## The density, volume per atom and formation energy of crystals that contain zirconium

Using VASP with PBEsol, the density, volume per atom and formation energy were calculated for 10 crystals that contain zirconium, and the table below gives the values. Derived from the formula alone, the mean atomic mass is not a calculated result.

| crystal | density (g/cm³) | volume per atom (Å³) | mean atomic mass (u) | formation energy (eV/atom) |
|---|---|---|---|---|
| Sc2Zr2Al3 (P6/mmm) | 4.297 | 19.503 | 50.47 | -0.422 |
| Zr2NbVO8 (Cmm2) | 5.335 | 11.783 | 37.86 | -3.014 |
| ZrTi3Si4Ge4 (C2) | 5.783 | 15.260 | 53.14 | -0.575 |
| CaZrTiPbO6 (Aem2) | 6.119 | 13.090 | 48.24 | -2.871 |
| Zr2VC3 (Immm) | 6.525 | 11.428 | 44.90 | -0.657 |
| Zr4HfAlN6 (Pm) | 8.056 | 11.240 | 54.53 | -1.787 |
| Zr3Ru2WSi3 (Amm2) | 8.674 | 15.823 | 82.66 | -0.882 |
| ZrHf2AsC (R3m) | 10.270 | 17.306 | 107.03 | -0.682 |
| ZrCo6Si2Pb4 (P-6m2) | 11.173 | 15.203 | 102.29 | 0.088 |
| ZrHfPt4 (F-43m) | 17.111 | 16.984 | 175.01 | -0.829 |

In most cases, a crystal with a higher density also has a higher mean atomic mass. Zr2VC3 and Sc2Zr2Al3 run against this tendency: the density of Zr2VC3 is higher (6.525 g/cm³ against 4.297 g/cm³), yet its mean atomic mass is lower (44.90 u against 50.47 u). Since density is mean atomic mass divided by volume per atom, heavier atoms can be offset by a larger volume. This is what happens for Sc2Zr2Al3, whose volume per atom is 19.503 Å³ against 11.428 Å³ for Zr2VC3, which makes Sc2Zr2Al3 the less dense crystal. The 3 crystals that contain hafnium have a mean density of 11.812 g/cm³, the others one of 6.844 g/cm³.